The table contains 10 crystals of space group P6_3/mmc together with their volume per atom and density of states near the Fermi level, which were calculated with r2SCAN in the unnamed plane-wave code.

```
crystal  volume per atom (Å³)  DOS within 0.2 eV of the Fermi level (states/eV per atom)
VRu3                   13.425                                                      1.322
La                     37.251                                                      1.480
Ag3Pt                  16.675                                                      0.269
ZnAgN                  13.510                                                      0.098
IrB2                    9.496                                                      0.356
Al3Pt                  15.760                                                      0.398
ThCd3                  24.840                                                      0.475
NbRu3                  14.522                                                      1.293
Al2Re                  16.335                                                      0.319
Al3Rh                  15.179                                                      0.170
```

La had the largest volume per atom of all the crystals, 37.251 Å³, whereas the volume per atom of IrB2 was the smallest, 9.496 Å³. Within this set of crystals, density of states near the Fermi level and volume per atom showed no clear connection.